Listed below are 6 point defects in crystals that contain bismuth with their maximum shift of a host atom, density of states near the Fermi level, outward shift of the neighbours and defect formation energy, all calculated with r2SCAN using VASP.

| crystal | crystal structure | defect | max. shift of a host atom (Å) | DOS within 0.4 eV of the Fermi level (states/eV per atom) | mean outward shift of neighbours (Å) | defect formation energy (eV) |
|---|---|---|---|---|---|---|
| CoBi | NiAs type | Bi vacancy, cell of 31 atoms | 0.098 | 1.0 | 0.05 | 3.47 |
| Ga2InBi2Sb | P3m1 | Bi-on-In antisite, cell of 24 atoms | 0.232 | 0.1 | 0.17 | 1.35 |
| PtBiTe | P2_13 | Te-on-Pt antisite, cell of 24 atoms | 0.274 | 0.4 | 0.24 | 2.29 |
| Ga6Bi5Sb | Pmm2 | Ga vacancy (site 4 of 4), cell of 23 atoms | 0.388 | 0.3 | −0.34 | 1.27 |
| TaBiSN2 | P-6m2 | Bi vacancy, cell of 29 atoms | 0.391 | 0.3 | 0.36 | 1.85 |
| Rh2Bi | antifluorite | Bi vacancy, cell of 23 atoms | 1.028 | 0.7 | −0.48 | 3.23 |

The Bi vacancy in CoBi has the highest defect formation energy in the set, 3.47 eV, while the Ga vacancy in Ga6Bi5Sb has the lowest defect formation energy, 1.27 eV. The density of states near the Fermi level and the defect formation energy tend to rise together across the table. Compared with the Bi-on-In antisite in Ga2InBi2Sb, the Ga vacancy in Ga6Bi5Sb goes against the tendency. Its density of states near the Fermi level is higher (0.3 states/eV per atom against 0.1 states/eV per atom), but its defect formation energy is lower (1.27 eV against 1.35 eV).

Defect energies are computed for neutral defects. The atoms involved are exchanged with the pure elements.